Using UPET 0.3.1 with PET-MAD-S 1.6, the Young's modulus, bulk modulus and density of 17 crystals of four elements were calculated, and they are listed in the following table. The mean atomic mass in the table is not a calculated result but follows directly from the formula.

```
crystal,Young's modulus (GPa),bulk modulus (GPa),mean atomic mass (u),density (g/cm³)
KSnPBr2 (P-6m2),36.09,29,69.72,3.64
LiCuBrF (R3m),20.18,34,42.35,3.98
CsMg4AsN2 (P4/mmm),66.42,42,41.63,3.47
Ca4ZrHf3Te12 (P-1),59.63,45,115.91,6.19
MgPb2TeSe2 (I4/mmm),45.60,48,120.71,7.04
Cd4TeSeS2 (Pm),39.78,50,90.04,5.25
Sc2In2P3F3 (C2),51.45,52,46.95,3.82
AlGaInH9 (P3m1),88.67,56,18.38,2.69
BaGaCuF6 (P312),26.64,60,42.73,4.47
GaIn5As3P3 (Cm),76.47,61,80.13,5.10
Re3WTe4S4 (R3m),91.09,74,115.09,8.88
Sc2AgGeN4 (P-6m2),106.78,151,40.80,5.25
Sc2AgSnN4 (P-6m2),122.56,153,46.56,5.60
Zr2Hf2CN2 (P2),330.71,183,82.78,9.91
SrHfMoO6 (F-43m),199.32,188,50.89,6.09
YAl2InN4 (P2/m),319.13,207,39.21,6.01
Zr2HfTiN4 (Pmm2),412.68,238,58.10,8.43
```

The highest Young's modulus belongs to Zr2HfTiN4, at 412.68 GPa, while LiCuBrF has the lowest, at 20.18 GPa. Crystals with a higher bulk modulus mostly have a higher Young's modulus as well. Compared with CsMg4AsN2, BaGaCuF6 has a higher bulk modulus (60 GPa against 42 GPa) but a lower Young's modulus (26.64 GPa against 66.42 GPa), which runs against the trend. Grouping the crystals shows that the 3 which contain zirconium reach a mean Young's modulus of 267.67 GPa, against 92.16 GPa for the others.